A table of elastic constant C33, Debye temperature and entropy at 298 K for crystals of space group R-3m that contain oxygen

Here are 11 crystals of space group R-3m that contain oxygen, each with its elastic constant C33, Debye temperature and entropy at 298 K as calculated with PET-OMAD-S in UPET.

| crystal | C33 (GPa) | elastic Debye temperature (K) | entropy at 298 K (J/(K·mol of atoms)) |
|---|---|---|---|
| NaCoO2 | 213.4 | 643 | 15.4 |
| CoPdO2 | 590.4 | 503 | 16.2 |
| AlCuO2 | 570.8 | 599 | 16.8 |
| NaRhO2 | 152.0 | 499 | 18.1 |
| MgZnO2 | 322.5 | 635 | 18.5 |
| NaInO2 | 137.2 | 452 | 22.3 |
| LaOF | 153.3 | 481 | 25.3 |
| KLaO2 | 284.4 | 476 | 28.7 |
| KTlO2 | 120.1 | 284 | 29.0 |
| RbLaO2 | 294.4 | 405 | 32.2 |
| BaHgO2 | 136.2 | 165 | 35.0 |

The entropy at 298 K mostly goes down as the Debye temperature goes up. The tendency does not hold for MgZnO2 and CoPdO2. With 635 K, MgZnO2 has a higher Debye temperature than CoPdO2 (503 K), while its entropy at 298 K, 18.5 J/(K·mol of atoms), is higher than that of CoPdO2 (16.2 J/(K·mol of atoms)). By Debye temperature, NaCoO2 comes out on top with 643 K and BaHgO2 at the bottom with 165 K.